Calculated band gap and mean nearest-neighbour distance of single layers that contain selenium

For 10 single layers that contain selenium, we calculated band gap and mean nearest-neighbour distance with r2SCAN, using VASP 6.6.1. The results are given in the following table.

| crystal | band gap (eV) | mean nearest-neighbour distance (Å) |
|---|---|---|
| NbSnSe4 | 0.00 | 2.63 |
| WSnSe4 | 0.00 | 2.58 |
| WSnSeS3 | 0.00 | 2.46 |
| MoSnSe4 | 0.00 | 2.58 |
| Nb2WSe6 | 0.20 | 2.57 |
| Zr4TeSe3S4 | 0.60 | 2.63 |
| BiAs5Te7Se2 | 0.64 | 2.69 |
| Zr2HfSe6 | 0.93 | 2.68 |
| ZrHf3Se8 | 0.95 | 2.67 |
| Mo2Te3Se | 1.20 | 2.63 |

There is a general tendency for the band gap to be larger in crystals whose mean nearest-neighbour distance is larger. Against this trend, BiAs5Te7Se2 has a larger mean nearest-neighbour distance than Mo2Te3Se (2.69 Å versus 2.63 Å), and still the band gap of BiAs5Te7Se2 is smaller: 0.64 eV against 1.20 eV.